### Computed Poisson's ratio and lattice parameter c for crystals of space group P-42m

For 13 crystals of space group P-42m, the Poisson's ratio and lattice parameter c were calculated with PBEsol, using VASP 6.6.1, and are collected in the table.

\begin{tabular}{lrr}
\hline
crystal & Poisson's ratio & c (Å) \\
\hline
Y2ScGaN4 & 0.387 & 4.8141 \\
Zn2CdHgTe4 & 0.325 & 6.3272 \\
ScAlGa2N4 & 0.315 & 4.5156 \\
AlGa2InSb4 & 0.275 & 6.2398 \\
Al4Bi2SbAs & 0.275 & 6.1448 \\
Al4SbAsP2 & 0.274 & 5.6996 \\
AlGa2InP4 & 0.266 & 5.5718 \\
Al2GaBAs4 & 0.250 & 5.4851 \\
Si5Sn2Pb & 0.250 & 5.8694 \\
Ga4Sb2AsP & 0.249 & 5.8435 \\
AlGa2BN4 & 0.242 & 4.2364 \\
Si5GeSn2 & 0.239 & 5.7652 \\
Si5Ge2C & 0.237 & 5.2173 \\
\hline
\end{tabular}

The Poisson's ratio is highest for Y2ScGaN4 and lowest for Si5Ge2C, with values of 0.387 and 0.237 respectively. No clear relation between the Poisson's ratio and the lattice parameter c is seen in this table. The 3 crystals that contain nitrogen have a mean Poisson's ratio of 0.315, against 0.264 for the remaining crystals.